The following data cover 16 crystals of three elements. Their densities of states near the Fermi level were calculated with r2SCAN+rVV10, using VASP 6.6.1. All crystal structures were relaxed beforehand with r2SCAN. The mean atomic mass is not a calculated result but follows from the formula.

```
crystal            DOS within 0.2 eV of the Fermi level (states/eV per atom)  mean atomic mass (u)
K2TaCl6 (Fm-3m)                                                        0.981                  52.4
AlMoO4 (Cmmm)                                                          0.203                  31.2
ZrMoN2 (P-6m2)                                                         0.355                  53.8
Hg4SnS5 (R-3m)                                                         0.225                 108.1
WMoN2 (Pmma)                                                           0.414                  77.0
Lu3ZrTe4 (Pm-3m)                                                       0.779                 140.8
Ti3CN2 (I4/mmm)                                                        0.343                  30.6
AgSbTe2 (R-3m)                                                         0.198                 121.2
Ta6SiGe (Pm-3)                                                         0.988                 148.3
Li2CdGe (Heusler)                                                      0.321                  49.7
Ga3In2Sb5 (R3m)                                                        0.023                 104.8
Ge6SnPb (P3m1)                                                         0.242                  95.2
TaSi4C5 (P3m1)                                                         0.256                  35.3
Ni3Ag3Sn2 (P-6m2)                                                      0.585                  92.1
NiSi2P3 (Imm2)                                                         0.220                  34.6
Hf2Ta3C5 (R-3m)                                                        0.255                  96.0
```

The highest density of states near the Fermi level in the table belongs to Ta6SiGe, at 0.988 states/eV per atom, and the lowest to Ga3In2Sb5, at 0.023 states/eV per atom. There is no evident connection here between mean atomic mass and density of states near the Fermi level. For the 4 crystals that contain tantalum, the density of states near the Fermi level averages 0.620 states/eV per atom. The remaining entries average 0.326 states/eV per atom.